### Table of minimum optical phonon frequency, density, Young's modulus and bulk modulus for a set of crystals of space group P2/m

For 20 crystals of space group P2/m, the minimum optical phonon frequency, density, Young's modulus and bulk modulus have been calculated with EAM, using LAMMPS 22 Jul 2025. The results are collected in the table below.

| crystal | min. optical phonon at Γ (cm⁻¹) | density (g/cm³) | Young's modulus (GPa) | bulk modulus (GPa) |
|---|---|---|---|---|
| NiCu2Ag | 34.99 | 9.14 | 63.80 | 114.3 |
| FeNi2Pt3 | 51.11 | 16.57 | 151.13 | 212.4 |
| TiTa7 | 51.53 | 15.18 | 170.33 | 176.5 |
| Fe3Ag4Pd3Pt2 | 58.02 | 12.44 | 155.90 | 172.5 |
| Ti3Al2Cu | 66.36 | 4.40 | 87.49 | 99.7 |
| Fe3Co8Pd | 67.73 | 8.85 | 131.20 | 159.5 |
| CoCuPt2 | 71.71 | 16.55 | 162.14 | 212.7 |
| FeCoNiPt | 73.37 | 13.21 | 135.88 | 187.2 |
| TiTa2W3 | 76.33 | 15.88 | 256.35 | 220.2 |
| Co2AgPd | 76.65 | 10.05 | 154.72 | 177.8 |
| Ni3Cu5 | 80.35 | 8.81 | 161.66 | 152.4 |
| Fe3CoNi8 | 81.48 | 8.66 | 179.17 | 159.5 |
| Al5Ni | 86.77 | 3.63 | 97.92 | 97.1 |
| Ta5W3 | 88.47 | 17.67 | 250.12 | 228.6 |
| TaMo5 | 100.97 | 11.47 | 297.86 | 254.9 |
| WMo7 | 103.66 | 11.32 | 334.54 | 275.5 |
| Co2Cu | 106.45 | 8.85 | 165.01 | 161.3 |
| TiMo7 | 109.74 | 9.44 | 288.86 | 235.2 |
| FeCo3Ni4 | 122.17 | 8.77 | 183.01 | 171.3 |
| TiMo3 | 139.36 | 8.67 | 253.30 | 205.1 |

The table shows a tendency for bulk modulus and density to increase together, though not without exceptions. This does not hold for WMo7 and FeNi2Pt3. The bulk modulus is 275.5 GPa for WMo7 and 212.4 GPa for FeNi2Pt3, while the density is 11.32 g/cm³ and 16.57 g/cm³, so the density of WMo7 is lower. The values of density are bounded by those of Ta5W3 and Al5Ni, at 17.67 g/cm³ and 3.63 g/cm³ respectively. A distinction can be drawn between the 4 crystals that contain tantalum, with a mean density of 15.05 g/cm³, and the rest, with 9.96 g/cm³.